Computed band gaps for crystals of three elements

For 14 crystals of three elements, the band gaps were calculated with PBE+D3(BJ) using VASP. The results are tabulated below. Structure relaxation had been done earlier with r2SCAN. The mean atomic mass in the table was not a calculated result but followed from the formula.

\begin{tabular}{lrrr}
\hline
crystal & structure & mean atomic mass (u) & band gap (eV) \\
\hline
Al2AsP & P-4m2 & 39.96 & 1.2 \\
HgCdSe2 & R3m & 117.74 & 0.0 \\
ZnHgSe2 & P3m1 & 105.98 & 0.0 \\
Cd3TeSe2 & P6\_3mc & 103.80 & 0.2 \\
AlIn3N4 & P6\_3mc & 53.43 & 0.6 \\
MgZnSe2 & P3m1 & 61.91 & 1.7 \\
Rb5NaSe3 & P-62m & 76.36 & 1.1 \\
K5NaSe3 & P-62m & 50.60 & 1.2 \\
ZnSiBi2 & I-42d & 127.86 & 0.0 \\
Cu3AuSn4 & C2 & 107.81 & 0.0 \\
ZnCd3S4 & Cm & 66.36 & 1.3 \\
CuPN2 & I-42d & 30.63 & 1.9 \\
LiZn3Ag4 & Im-3m & 79.32 & 0.0 \\
Al2AsP & Cm & 39.96 & 1.4 \\
\hline
\end{tabular}

For the 3 entries that contain phosphorus, the mean band gap came to 1.5 eV. For the others it came to 0.6 eV. In general, the mean atomic mass was lower where the band gap was larger. Against this, MgZnSe2 had a larger band gap than Al2AsP (P-4m2) (1.7 eV and 1.2 eV), while its mean atomic mass was higher (61.91 u and 39.96 u).

As is usual for PBE+D3(BJ), the calculated band gaps were likely smaller than measured ones.